# Results for films that contain nitrogen: work function and density of states near the Fermi level

For 8 films that contain nitrogen I computed the work function and density of states near the Fermi level with LDA in CP2K 2026.2. The table gives the results. Before these calculations, the structures were relaxed with PBEsol.

```
crystal         crystal structure                   film  work function (eV)  DOS within 0.2 eV of the Fermi level (states/eV per atom)
Zr3C2N(10-10)              P6_322                  4.9 Å               3.478                                                       0.58
Ti2VCN2(11-20)               P3m1                  7.4 Å               3.836                                                       0.51
TiAlN2(11-20)                P3m1                  7.9 Å               3.416                                                       0.42
Ti3CN2(10-10)               P-3m1                  7.8 Å               4.084                                                       0.40
Zr3CN2(10-10)               P-3m1                  8.5 Å               3.906                                                       0.34
AlBSbN(11-20)                 R3m                  5.1 Å               4.582                                                       0.23
B2AsN(010)                   C2/m                  4.0 Å               4.894                                                       0.20
AlGa2BN4(110)                   –  8 Å, B at the surface               5.429                                                       0.11
```

Broadly, the density of states near the Fermi level falls as the work function rises across the table, though not in every case. An exception to this tendency: Zr3C2N(10-10) has a work function of 3.478 eV, above the 3.416 eV of TiAlN2(11-20), but its density of states near the Fermi level (0.58 states/eV per atom) is higher than that of TiAlN2(11-20) (0.42 states/eV per atom). Taking the 3 crystals that contain boron separately, I get a mean work function of 4.968 eV. The other crystals average 3.744 eV. The work function ranges from 3.416 eV for TiAlN2(11-20) to 5.429 eV for AlGa2BN4(110).